Sheets that contain sulfur: layer spacing, interlayer binding energy and mean nearest-neighbour distance

Using UPET 0.3.1 with PET-MAD-S 1.6+D3(BJ), the layer spacing, interlayer binding energy and mean nearest-neighbour distance were calculated for 8 sheets that contain sulfur, and the results are collected below.

```
crystal                          form  layer spacing (Å)  binding energy of the two layers (J/m²)  mean nearest-neighbour distance (Å)
ZrS2      parallel, S over a deeper S               5.78                                    0.337                                 2.57
ZrSeS            parallel, Se over Se               5.95                                    0.344                                 2.61
As2Te2S           parallel, Te over S               9.78                                    0.345                                 2.76
BiSbS3         turned 180°, S over Bi               9.25                                    0.336                                 2.73
Bi2S3             parallel, S over Bi               9.39                                    0.321                                 2.77
GaS      turned 180°, S over a hollow               7.69                                    0.293                                 2.33
HfS2              parallel, S over Hf               5.97                                    0.304                                 2.54
GaInSeS        turned 180°, S over Ga               8.09                                    0.299                                 2.49
```

Among the crystals listed, Bi2S3 has the largest mean nearest-neighbour distance (2.77 Å) and GaS the smallest (2.33 Å). In general, the mean nearest-neighbour distance is larger where the interlayer binding energy is higher, although the trend is not strict. ZrSeS and Bi2S3 run against this tendency. The interlayer binding energy of ZrSeS is higher (0.344 J/m² against 0.321 J/m²), yet its mean nearest-neighbour distance is smaller (2.61 Å against 2.77 Å).